## Maximum atomic spin moment and maximum gap near the Fermi level for point defects in crystals that contain potassium

This table holds calculated maximum atomic spin moment and maximum gap near the Fermi level for 10 point defects in crystals that contain potassium. The method was PBE, and the program was GPAW 26.7.0.

```
crystal    crystal structure                             defect  max. spin moment of an atom (μB)  max. gap near the Fermi level (eV)
CsKBr2                  R-3m        K vacancy, cell of 27 atoms                              0.07                               4.347
K2PtH6                 Fm-3m        K vacancy, cell of 35 atoms                              0.02                               3.785
KI                 rock salt         Te-doped, cell of 32 atoms                              0.33                               3.068
KIO3                      P1                             25% Si                              0.11                               2.987
K2NaCl3                P-3m1         Cd-doped, cell of 24 atoms                              0.26                               2.808
KO                     P-62m         Cl-doped, cell of 36 atoms                              0.15                               2.460
KInBr2                 P-3m1  Br interstitial, cell of 37 atoms                              0.08                               2.318
K2BiSbO6                  R3         Sn-doped, cell of 40 atoms                              0.07                               1.520
K2SnAs2S6                P-3        K vacancy, cell of 32 atoms                              0.04                               1.089
K2AgAs                  Cmcm                           12.5% Sn                              0.15                               0.551
```

The maximum atomic spin moment spans from 0.02 μB for the K vacancy in K2PtH6 to 0.33 μB for Te-doped KI. Sorting by maximum atomic spin moment does not sort the maximum gap near the Fermi level in any clear way.